The table below lists the band gap, ionisation energy and electron affinity of 9 films with (110) faces that contain nitrogen. I calculate all values with PBE in GPAW 26.7.0. The geometries are those relaxed with PBEsol, a separate step with another method.

| crystal | crystal structure | film | band gap (eV) | ionisation energy (eV) | electron affinity (eV) |
|---|---|---|---|---|---|
| BC2N(110) | P222_1 | 12.8 Å | 0.35 | 5.50 | 5.2 |
| InN(110) | zinc blende | 8.8 Å | 0.47 | 5.18 | 4.7 |
| InAlN2(110) | I-42d | 10.0 Å | 1.07 | 5.30 | 4.2 |
| GaN(110) | zinc blende | 11.3 Å | 1.67 | 5.79 | 4.1 |
| B3P2N(110) | – | 10 Å, N at the surface | 0.70 | 4.75 | 4.1 |
| Mg2BeSi3N6(110) | – | 10 Å, Be at the surface | 2.80 | 6.27 | 3.5 |
| Mg2Si3GeN6(110) | – | 10 Å, Ge at the surface | 2.20 | 5.42 | 3.2 |
| Si2N2O(110) | – | 9 Å, N at the surface | 3.67 | 6.69 | 3.0 |
| ZrNF(110) | half-Heusler | 9.1 Å | 2.89 | 4.84 | 1.9 |

The electron affinity ranges from 1.9 eV for ZrNF(110) up to 5.2 eV for BC2N(110). As a rule, though not a strict one, a crystal with a larger electron affinity has a smaller band gap. InAlN2(110) and B3P2N(110) go against this: InAlN2(110) has the larger electron affinity (4.2 eV against 4.1 eV), yet its band gap is larger, 1.07 eV against 0.70 eV.